Listed here are 9 crystals of space group Pm-3m together with their mean nearest-neighbour distance, transverse speed of sound and density. The calculations used PET-OMat-S as implemented in UPET 0.3.1.

```
crystal,mean nearest-neighbour distance (Å),transverse speed of sound (km/s),density (g/cm³)
Ti3NbN4,2.1566,4.93,6.054
TlMo3N,2.2708,3.02,11.394
Co3PbN,2.1306,2.45,10.845
ZnRu3N,2.1670,3.44,9.908
Hf3InN4,2.2945,3.08,12.136
ZnCr3N,2.0783,3.42,6.909
Al4AsP3,2.5691,3.71,3.376
Mn4C,2.0450,4.07,7.142
Mn3GaN,2.0454,3.06,7.654
```

Ti3NbN4 and Co3PbN mark the two ends of the range in transverse speed of sound, with 4.93 km/s and 2.45 km/s. As a rule, the entries with a higher density are those with a lower transverse speed of sound. The trend does not hold for Hf3InN4 and Co3PbN. Although the density of Hf3InN4 is higher (12.136 g/cm³ versus 10.845 g/cm³), its transverse speed of sound is higher (3.08 km/s versus 2.45 km/s).